Table of maximum zone-centre phonon frequency without LO shift, minimum optical phonon frequency and mean nearest-neighbour distance for crystals of four elements

Calculated here with MACE-MPA-0+D3(BJ) in MACE: maximum zone-centre phonon frequency without LO shift, minimum optical phonon frequency and mean nearest-neighbour distance of 15 crystals of four elements, one row per crystal. The column for mean atomic mass is fixed by each formula and was not calculated.

```
crystal,mean atomic mass (u),"max. phonon at Γ, no LO shift (cm⁻¹)",min. optical phonon at Γ (cm⁻¹),mean nearest-neighbour distance (Å)
Sc2AlGaO6 (R3),28.26,671.34,191.9,1.95
MgZnFeH6 (F-43m),16.84,1930.44,101.4,1.70
LaYAl2O6 (P-3m1),37.78,850.74,99.2,1.95
Zr2HfSiO8 (I-4),43.08,783.32,96.4,1.89
Y2Sc2AlN5 (R-3m),36.47,644.19,92.8,2.25
AlGaP2S8 (C2),34.59,528.79,51.2,2.09
Ga2In2SbAs3 (Pm),89.45,246.63,48.5,2.53
Sb2SeSI2 (Pmc2_1),101.39,285.33,23.5,2.76
Ga2Tl2TeSe3 (P3m1),114.09,268.29,14.1,2.63
Sr2HfTiO6 (I4/m),49.76,815.35,-37.1,2.11
CuBiCl2O (Cmcm),71.89,388.01,-124.2,2.34
ZrHfTi2O8 (Pmm2),41.12,636.97,-133.2,2.00
ZrTiPb2O6 (P4/mmm),64.95,738.27,-199.6,2.16
LiTa2AgO6 (Cmmm),57.27,882.46,-211.6,2.09
ZrAl2PbO6 (R32),44.84,760.85,-245.0,1.99
```

Range of maximum zone-centre phonon frequency without LO shift: from 246.63 cm⁻¹ for Ga2In2SbAs3 up to 1930.44 cm⁻¹ for MgZnFeH6. On the whole, mean nearest-neighbour distance and maximum zone-centre phonon frequency without LO shift move in opposite directions. Where the mean nearest-neighbour distance is larger, the maximum zone-centre phonon frequency without LO shift is mostly lower. An exception is Sr2HfTiO6 against Sc2AlGaO6. Its mean nearest-neighbour distance is larger (2.11 Å against 1.95 Å), yet its maximum zone-centre phonon frequency without LO shift is higher (815.35 cm⁻¹ against 671.34 cm⁻¹). Also off the trend are ZrTiPb2O6 and ZrHfTi2O8. The mean nearest-neighbour distance of ZrTiPb2O6 is larger (2.16 Å against 2.00 Å), while its maximum zone-centre phonon frequency without LO shift is higher than that of ZrHfTi2O8 (738.27 cm⁻¹ against 636.97 cm⁻¹). Mean maximum zone-centre phonon frequency without LO shift: 428.76 cm⁻¹ for the 4 crystals that contain gallium, 792.36 cm⁻¹ for all others.

Imaginary frequencies are written as negative numbers in the phonon table. Any one of them shows that the structure is unstable in this form.